Below are the density of states near the Fermi level and defect formation energy of 8 point defects in crystals that contain selenium. All values come from PBEsol calculations run in Quantum ESPRESSO.

```
crystal,crystal structure,defect,DOS within 0.4 eV of the Fermi level (states/eV per atom),defect formation energy (eV)
KNi2Se2,I4/mmm,"Ni vacancy, cell of 24 atoms",1.020,0.32
NiCuSe2,P3m1,"Ni vacancy (next to 3 Ni and 3 Se), cell of 35 atoms",0.559,0.58
Nb4VSe8,P6_3/mmc,"V-on-Nb antisite (site 2 of 2), cell of 26 atoms",0.429,0.74
NiSe,NiAs type,"Ni-on-Se antisite, cell of 32 atoms",0.783,0.98
PtTeSe,P3m1,"Se-on-Pt antisite, cell of 27 atoms",0.338,1.31
NiTeSe,P3m1,"Se vacancy, cell of 26 atoms",0.513,1.44
Cd2SeS,R-3m,"Cd interstitial, cell of 29 atoms",0.103,1.61
ZrHf2TeSe5,–,"Zr-on-Se antisite (site 4 of 5), sheet, cell of 27 atoms",0.384,4.37
```

Ranked by density of states near the Fermi level, the crystals largely fall in the reverse order in defect formation energy, but the match is not exact. The tendency does not hold for the Ni-on-Se antisite in NiSe and the Ni vacancy in NiCuSe2. Although the Ni-on-Se antisite in NiSe has a higher density of states near the Fermi level (0.783 states/eV per atom against 0.559 states/eV per atom), its defect formation energy is higher (0.98 eV against 0.58 eV). All defects are neutral. Their energies refer to atoms exchanged with the pure elements.